**Table of density of states near the Fermi level and minimum optical phonon frequency for crystals of space group Fm-3m**

For 7 crystals of space group Fm-3m, the table gives the density of states near the Fermi level and minimum optical phonon frequency as calculated with LDA in SIESTA.

```
crystal  DOS within 0.2 eV of the Fermi level (states/eV per atom)  min. optical phonon at Γ (cm⁻¹)
AlAg3                                                          0.3                              129
AlCu3                                                          0.3                              189
FeW3                                                           0.6                              157
TiSnH6                                                         0.9                             -359
Ta3W                                                           1.0                              154
AgW3                                                           1.2                               93
V3W                                                            1.3                              209
```

No clear connection between the density of states near the Fermi level and the minimum optical phonon frequency can be seen here. The 4 crystals that contain tungsten have a mean minimum optical phonon frequency of 153 cm⁻¹. The others have a mean of -14 cm⁻¹. In the table, V3W has the highest minimum optical phonon frequency, at 209 cm⁻¹, and TiSnH6 has the lowest minimum optical phonon frequency, at -359 cm⁻¹. Imaginary phonon frequencies are listed in the table as negative numbers. Where one occurs, the structure is unstable in the given form.